**Ionisation energy, electron affinity and band gap of films with (001) faces**

The ionisation energy, electron affinity and band gap of 14 films with (001) faces were calculated with WC in GPAW 26.7.0 and are gathered in the table that follows. Structural relaxation was done separately, with PBE, prior to the calculations reported here.

```
crystal          crystal structure                    film  ionisation energy (eV)  electron affinity (eV)  band gap (eV)
Mg3Si3S2O7(001)                  –   7 Å, S at the surface                   6.011                     4.3          1.681
Si(001)                    diamond         5.5 Å, H-capped                   5.375                     3.4          1.937
Ti3Se2O4(001)                    –  7 Å, Se at the surface                   6.172                     5.6          0.542
BiS2(001)                     C2/m                  22.0 Å                   4.904                     3.8          1.089
TiO2(001)                        –   7 Å, O at the surface                   6.298                     4.9          1.401
MgTi2O5(001)                  Cmcm                  10.1 Å                   6.181                     4.2          2.024
TaAlO4(001)                   C2/m                   6.2 Å                   6.876                     2.6          4.259
PbSe(001)                rock salt                  12.4 Å                   4.594                     3.7          0.925
MgSiO3(001)                      –   7 Å, O at the surface                   6.694                     3.4          3.287
SiO2(001)                 P4_12_12                   7.1 Å                   7.872                     4.0          3.917
BiF3(001)                     Pnma                   7.6 Å                   7.335                     3.1          4.261
MgF2(001)                   rutile                   4.6 Å                   7.577                     1.8          5.752
ZnBi2O6(001)              P4_2/mnm                   5.0 Å                   6.431                     6.1          0.358
LiAlO2(001)               P4_12_12                   9.4 Å                   6.316                     2.5          3.771
```

Of the crystals in the table, SiO2(001) has the highest ionisation energy, at 7.872 eV, and PbSe(001) has the lowest, at 4.594 eV. Sorting the table by band gap shows the ionisation energy changing in the same direction in most cases, if not in all. Not every pair follows it, however. For Si(001) the band gap is 1.937 eV and for ZnBi2O6(001) it is 0.358 eV, so Si(001) has the larger band gap, but its ionisation energy of 5.375 eV is lower than the 6.431 eV found for ZnBi2O6(001).